The table lists the band gap on the k-point mesh and maximum atomic spin moment of 8 crystals that contain germanium, calculated with PBE+U in VASP. Zero stands for any gap under 0.1 eV.

| crystal | gap on the k-point mesh (eV) | max. spin moment of an atom (μB) |
|---|---|---|
| EuGe6C8 (Imm2) | 0.00 | 6.68 |
| Na2NiGe2O6 (Fdd2) | 2.70 | 1.79 |
| MnCr2Ge2O6 (Pnnm) | 1.34 | 4.61 |
| KFeGeO4 (P31c) | 3.34 | 4.24 |
| CaCr2Ge2O8 (P-3c1) | 2.12 | 2.87 |
| MnZnGeO4 (Pnma) | 1.35 | 4.64 |
| Rb2Ni3Ge5O14 (P-1) | 1.72 | 1.79 |
| GdAl2Rh4Ge4 (I-42m) | 0.00 | 6.90 |

In most cases, a crystal with a larger band gap on the k-point mesh shows a smaller maximum atomic spin moment. The tendency does not hold for KFeGeO4 and Rb2Ni3Ge5O14. Although KFeGeO4 has a larger band gap on the k-point mesh (3.34 eV against 1.72 eV), its maximum atomic spin moment is larger than that of Rb2Ni3Ge5O14 (4.24 μB against 1.79 μB).